## The work function and density of states near the Fermi level of films that contain zirconium

The table below holds the work function and density of states near the Fermi level of 13 films that contain zirconium. All values were calculated with r2SCAN in VASP 6.6.1.

```json
[
  {"crystal": "Zr2HfN3(010)", "crystal structure": "Immm", "film": "9.1 Å", "work function (eV)": 1.943, "DOS within 0.2 eV of the Fermi level (states/eV per atom)": 0.42},
  {"crystal": "ZrN(001)", "crystal structure": "rock salt", "film": "11.4 Å", "work function (eV)": 2.180, "DOS within 0.2 eV of the Fermi level (states/eV per atom)": 0.34},
  {"crystal": "ZrHfTiN3(11-20)", "crystal structure": "P3m1", "film": "7.8 Å", "work function (eV)": 3.120, "DOS within 0.2 eV of the Fermi level (states/eV per atom)": 0.48},
  {"crystal": "Zr3NbC2N2(11-20)", "crystal structure": "R-3m", "film": "6.4 Å", "work function (eV)": 3.214, "DOS within 0.2 eV of the Fermi level (states/eV per atom)": 0.45},
  {"crystal": "Zr2S(11-20)", "crystal structure": "CdI2 type", "film": "10.6 Å", "work function (eV)": 3.273, "DOS within 0.2 eV of the Fermi level (states/eV per atom)": 0.73},
  {"crystal": "Zr2TaSiC4(11-20)", "crystal structure": "P3m1", "film": "5.1 Å", "work function (eV)": 3.483, "DOS within 0.2 eV of the Fermi level (states/eV per atom)": 0.29},
  {"crystal": "Zr3Ti3SiGe2(10-10)", "crystal structure": "P-62m", "film": "18.2 Å", "work function (eV)": 3.516, "DOS within 0.2 eV of the Fermi level (states/eV per atom)": 0.73},
  {"crystal": "ZrTiSi4(001)", "crystal structure": "P2/c", "film": "4.3 Å", "work function (eV)": 3.641, "DOS within 0.2 eV of the Fermi level (states/eV per atom)": 0.46},
  {"crystal": "ZrNi(010)", "crystal structure": "Cmcm", "film": "14.8 Å", "work function (eV)": 3.661, "DOS within 0.2 eV of the Fermi level (states/eV per atom)": 0.74},
  {"crystal": "Zr2Sb(100)", "crystal structure": "I4/mmm", "film": "8.2 Å", "work function (eV)": 3.704, "DOS within 0.2 eV of the Fermi level (states/eV per atom)": 1.04},
  {"crystal": "Zr5HfAgAu2(100)", "crystal structure": "Fmm2", "film": "6.9 Å", "work function (eV)": 3.808, "DOS within 0.2 eV of the Fermi level (states/eV per atom)": 1.33},
  {"crystal": "ZrVN2(10-10)", "crystal structure": "R-3m", "film": "4.5 Å", "work function (eV)": 3.922, "DOS within 0.2 eV of the Fermi level (states/eV per atom)": 0.53},
  {"crystal": "ZrHfSn(10-10)", "crystal structure": "P-62m", "film": "6.7 Å", "work function (eV)": 3.936, "DOS within 0.2 eV of the Fermi level (states/eV per atom)": 1.27}
]
```

As a tendency, crystals whose density of states near the Fermi level is higher also have a larger work function. The tendency does not hold for ZrHfTiN3(11-20) and Zr2TaSiC4(11-20): the density of states near the Fermi level of ZrHfTiN3(11-20) is higher (0.48 states/eV per atom against 0.29 states/eV per atom), but its work function, 3.120 eV, is smaller than that of Zr2TaSiC4(11-20), 3.483 eV.